Crystals that contain nitrogen: longitudinal speed of sound, elastic constant C33, transverse speed of sound and elastic constant C44

Here we list 15 crystals that contain nitrogen together with their longitudinal speed of sound, elastic constant C33, transverse speed of sound and elastic constant C44. The values are results of PET-OMAD-S calculations that we run in UPET 0.3.1.

| crystal | structure | longitudinal speed of sound (km/s) | C33 (GPa) | transverse speed of sound (km/s) | C44 (GPa) |
|---|---|---|---|---|---|
| Si3Ge3N8 | P3 | 8.9 | 375.3 | 4.988 | 99.93 |
| ZrVCN | R3m | 8.3 | 433.7 | 4.805 | 178.13 |
| ZrMoN2 | P3m1 | 7.7 | 601.0 | 4.332 | 180.13 |
| MgGeN2 | I-42d | 7.6 | 172.4 | 4.172 | 130.08 |
| InBN2 | I-42d | 7.6 | 237.9 | 4.247 | 168.27 |
| HfMo3N4 | P-3m1 | 7.3 | 657.9 | 4.137 | 231.69 |
| HfVCN | R3m | 6.9 | 466.2 | 4.009 | 180.33 |
| Zr3Hf2TiN6 | P3m1 | 6.8 | 373.0 | 3.880 | 186.67 |
| Y2Al2GaN5 | R3m | 6.7 | 312.3 | 3.174 | 21.22 |
| Hf2TiN3 | I4/mmm | 6.4 | 500.4 | 3.703 | 119.67 |
| Zr3CN | R3m | 6.3 | 292.9 | 3.535 | 63.67 |
| GaInN2 | I-42d | 6.1 | 201.2 | 3.298 | 102.65 |
| AlIn3N4 | P3m1 | 5.9 | 263.1 | 2.998 | 47.65 |
| RuWN | P4/nmm | 5.9 | 485.4 | 3.023 | 67.53 |
| ZrHf2N2 | R-3m | 5.4 | 339.3 | 3.043 | 100.64 |

The transverse speed of sound ranges from 2.998 km/s for AlIn3N4 to 4.988 km/s for Si3Ge3N8. As a rule, where the longitudinal speed of sound is higher, the transverse speed of sound is higher too. Compare Y2Al2GaN5 with Zr3CN: Y2Al2GaN5 has the higher longitudinal speed of sound, 6.7 km/s against 6.3 km/s, while its transverse speed of sound of 3.174 km/s is lower than the 3.535 km/s of Zr3CN.